Maximum atomic spin moment and density of states near the Fermi level in crystals that contain manganese from calculations

This table lists the maximum atomic spin moment and density of states near the Fermi level of 9 crystals that contain manganese. The values were calculated with LDA in SIESTA. The atomic positions and cells were relaxed with PBE beforehand.

```
crystal	max. spin moment of an atom (μB)	DOS within 0.2 eV of the Fermi level (states/eV per atom)
MnFeNi2 (I-4m2)	3.0	0.93
MnNi6Pt (P4/mmm)	3.1	1.64
MnFeCo3Ni3 (P4mm)	2.8	1.26
Li3Mn2Zn3 (P4mm)	3.6	0.74
MnCoNi2B2 (Fmm2)	1.8	0.89
Mn3Co2O5 (R-3m)	4.2	0.96
Mn3Ni3SbP2 (P-6)	2.4	0.74
Mn2Fe3Ni4Pt (P4mm)	3.3	0.93
MnFeNi2 (P4/mmm)	3.2	0.96
```

The largest maximum atomic spin moment in the table belongs to Mn3Co2O5 (4.2 μB). The smallest maximum atomic spin moment belongs to MnCoNi2B2 (1.8 μB). Knowing the maximum atomic spin moment of a crystal in this table does not help much to guess its density of states near the Fermi level.